Values of electron affinity and surface energy across films that contain fluorine

For this entry we calculated the electron affinity and surface energy of 8 films that contain fluorine, using PBE as implemented in the unnamed code.

| crystal | crystal structure | film | electron affinity (eV) | surface energy (J/m²) |
|---|---|---|---|---|
| PdPtF6(11-20) | R-3 | 10.5 Å | 7.8 | 0.4 |
| CoF3(10-10) | R-3c | 7.4 Å | 7.7 | 0.3 |
| CdF2(111) | fluorite | 12.7 Å | 5.2 | 0.3 |
| RbTlSnF6(11-20) | P3m1 | 9.3 Å | 3.0 | 0.2 |
| Cs2YAgF6(110) | Fm-3m | 6.6 Å | 3.0 | 0.2 |
| SrClF(100) | P4/nmm | 4.2 Å | 2.1 | 0.2 |
| Li2ClF(11-20) | P3m1 | 10.7 Å | 1.8 | 0.0 |
| RbF(001) | rock salt | 23.0 Å | 0.8 | 0.1 |

Crystals with a higher surface energy tend to have a larger electron affinity as well, though this is a tendency and not a strict rule. An exception to watch for is RbF(001). Its surface energy of 0.1 J/m² is above the 0.0 J/m² of Li2ClF(11-20), and still its electron affinity (0.8 eV) is smaller than that of Li2ClF(11-20) (1.8 eV). Of all the entries, PdPtF6(11-20) has the largest electron affinity, at 7.8 eV, and RbF(001) has the smallest, at 0.8 eV.